# Table of elastic constant C44, isotopically pure lattice thermal conductivity at 300 K and longitudinal speed of sound, crystals of space group P3m1

Below are 7 crystals of space group P3m1. For each, elastic constant C44, isotopically pure lattice thermal conductivity at 300 K and longitudinal speed of sound were calculated with PET-OMAD-S, using UPET.

```
crystal     C44 (GPa)  lattice thermal conductivity at 300 K, single isotopes (W/(m K))  longitudinal speed of sound (km/s)
InAlN2           58.8                                                                79                                 6.8
MgZnO2           40.0                                                                41                                 6.5
MgZn2O3          35.1                                                                35                                 6.3
ZrGeC2           28.7                                                                45                                 6.2
AlIn2P3          28.9                                                                29                                 5.3
MgCd2S3          14.5                                                                10                                 4.5
Zn6Te3Se2S       21.1                                                                 7                                 4.1
```

InAlN2 has the highest longitudinal speed of sound in the table, 6.8 km/s. The lowest longitudinal speed of sound belongs to Zn6Te3Se2S, with 4.1 km/s. Where the longitudinal speed of sound is higher, the elastic constant C44 is mostly higher too. ZrGeC2 does not follow this. Its longitudinal speed of sound is higher than that of AlIn2P3, 6.2 km/s against 5.3 km/s. Yet its elastic constant C44 is lower: 28.7 GPa against 28.9 GPa.